For 7 crystals of three elements, the Fermi velocity, formation energy, density of states near the Fermi level and mean nearest-neighbour distance were calculated with PBE in SIESTA. The results are given below.

```
crystal,structure,mean Fermi velocity (×10⁵ m/s),formation energy (eV/atom),DOS within 0.2 eV of the Fermi level (states/eV per atom),mean nearest-neighbour distance (Å)
TiNbN,P3m1,2.885,-1.2641,0.31,2.13
ZnSnO2,P-6m2,5.220,-0.9357,0.17,2.25
ZnSiSb2,R3m,4.344,0.1519,0.23,2.63
NbAl2Ir,P4/mmm,4.682,-0.5410,0.57,2.78
TiTaAl2,Pmmm,4.070,-0.3259,0.65,2.83
Au2PdPt,P2/m,5.087,-0.0179,0.62,2.87
BaGaAg2,R-3m,5.217,-0.2849,0.60,2.93
```

Ranked by mean nearest-neighbour distance, the crystals largely follow the same ranking in density of states near the Fermi level, but the match is not exact. One exception is BaGaAg2 compared with TiTaAl2. Its mean nearest-neighbour distance of 2.93 Å exceeds the 2.83 Å of TiTaAl2, while its density of states near the Fermi level of 0.60 states/eV per atom is lower than the 0.65 states/eV per atom of TiTaAl2.